Computed Debye temperature, effective electron mass, shear modulus and density across crystals of space group Cmcm

For this table we calculated the Debye temperature, effective electron mass, shear modulus and density of 11 crystals of space group Cmcm, using PBEsol as implemented in VASP 6.6.1.

\begin{tabular}{lrrrr}
\hline
crystal & elastic Debye temperature (K) & electron mass (mₑ) & shear modulus (GPa) & density (g/cm³) \\
\hline
Li4SiO4 & 757.82 & 0.611 & 55.84 & 2.5 \\
VGaO4 & 529.50 & 2.888 & 57.88 & 4.4 \\
Li4SnO4 & 510.39 & 0.505 & 42.08 & 3.7 \\
Li2SeO4 & 409.67 & 0.718 & 25.52 & 3.4 \\
SrCaZnN2 & 396.08 & 0.350 & 40.53 & 4.3 \\
VZnO3 & 374.49 & 1.494 & 28.03 & 3.9 \\
Na2SnO3 & 352.89 & 0.393 & 26.93 & 4.0 \\
BaSO4 & 275.14 & 0.500 & 17.13 & 3.9 \\
LiAgS & 165.36 & 0.344 & 7.53 & 4.5 \\
KAuSe & 117.81 & 0.362 & 7.12 & 6.0 \\
CsAg2I3 & 99.57 & 0.257 & 5.36 & 5.2 \\
\hline
\end{tabular}

If you sort by shear modulus, VGaO4 comes out on top with 57.88 GPa, while CsAg2I3 sits at the bottom with 5.36 GPa. Crystals with a higher shear modulus tend to have a higher Debye temperature as well, though not in every case. The trend does not hold for VZnO3 and Li2SeO4. VZnO3 has a higher shear modulus than Li2SeO4 (28.03 GPa and 25.52 GPa). Its Debye temperature of 374.49 K is still lower than the 409.67 K of Li2SeO4. The mean shear modulus is 36.20 GPa for the 7 crystals that contain oxygen and 15.13 GPa for all the others.